## Computed minimum direct gaps, crystals that contain phosphorus

The minimum direct gaps shown here were calculated for 7 crystals that contain phosphorus with PySCF at the PBEsol+D3 level. The calculations start from structures that had already been relaxed with PBEsol. The mean atomic mass is not a calculated result. It follows from the chemical formula.

```json
[
  {"crystal": "AlP", "structure": "wurtzite", "minimum direct gap (eV)": 2.332, "mean atomic mass (u)": 29.0},
  {"crystal": "GaAlP2", "structure": "P3m1", "minimum direct gap (eV)": 1.535, "mean atomic mass (u)": 39.7},
  {"crystal": "AlInP2", "structure": "P3m1", "minimum direct gap (eV)": 1.532, "mean atomic mass (u)": 50.9},
  {"crystal": "Al2GaAs2P", "structure": "P3m1", "minimum direct gap (eV)": 1.349, "mean atomic mass (u)": 50.8},
  {"crystal": "AlInP2", "structure": "P-4m2", "minimum direct gap (eV)": 1.325, "mean atomic mass (u)": 50.9},
  {"crystal": "AlIn3P4", "structure": "P-4m2", "minimum direct gap (eV)": 1.049, "mean atomic mass (u)": 61.9},
  {"crystal": "In4AsP3", "structure": "Amm2", "minimum direct gap (eV)": 0.231, "mean atomic mass (u)": 78.4}
]
```

For most crystals, the larger the minimum direct gap, the lower the mean atomic mass. AlInP2 (P3m1) and Al2GaAs2P go against this. AlInP2 (P3m1) has the larger minimum direct gap (1.532 eV against 1.349 eV), yet its mean atomic mass, 50.9 u, is higher than that of Al2GaAs2P, 50.8 u. Crystals that contain indium, 4 in number, average 1.034 eV in minimum direct gap, compared with 1.739 eV for the rest.